For each of 6 crystals of space group I4/mmm that contain nitrogen, the table gives the band gap, minimum optical phonon frequency, volume per atom and maximum zone-centre phonon frequency without LO shift as calculated with PBE in SIESTA 5.4.2.

```
crystal  band gap (eV)  min. optical phonon at Γ (cm⁻¹)  volume per atom (Å³)  max. phonon at Γ, no LO shift (cm⁻¹)
SrN2             0.000                              224                15.617                               1479.94
BaN2             0.000                              205                18.777                               1489.00
CsN2             0.000                              138                26.251                               1836.11
Sr2ZnN2          0.640                              110                19.383                                634.53
Lu2InN3          0.571                               99                13.588                                522.56
Sc2GaN3          0.459                               50                11.113                                618.56
```

On the whole, a larger band gap goes with a lower maximum zone-centre phonon frequency without LO shift. The tendency does not hold for Sr2ZnN2 and Lu2InN3. Here the crystal with the larger band gap, Sr2ZnN2 (0.640 eV against 0.571 eV), has the higher maximum zone-centre phonon frequency without LO shift (634.53 cm⁻¹ against 522.56 cm⁻¹).